Densities of states near the Fermi level in crystals of three elements

The table lists the calculated densities of states near the Fermi level of 10 crystals of three elements, obtained with LDA in SIESTA 5.4.2. The calculations use structures relaxed earlier with rev-vdW-DF2. The mean atomic mass follows directly from the composition and is not a result of the calculations.

```
crystal,DOS within 0.2 eV of the Fermi level (states/eV per atom),mean atomic mass (u)
Si4GeC3 (P3m1),0.22,27.6
TaSi2C3 (P3m1),0.33,45.5
Cu3PbO4 (Cm),0.34,57.7
Zr2SeS3 (P3m1),0.31,59.6
CuSn3O4 (P4mm),0.22,60.5
Cr2PI (P3m1),0.80,65.5
Hg2Sb2O5 (P-3m1),0.19,80.5
FePTe3 (R-3),0.67,93.9
SiPbSe3 (R3m),0.23,94.4
SiBiI (P3m1),0.57,121.3
```

The highest density of states near the Fermi level, 0.80 states/eV per atom, belongs to Cr2PI, the lowest, 0.19 states/eV per atom, to Hg2Sb2O5. The mean atomic mass of these crystals shows no clear dependence on their density of states near the Fermi level. For the 3 crystals that contain oxygen, the mean density of states near the Fermi level is 0.25 states/eV per atom, against 0.45 states/eV per atom for the others.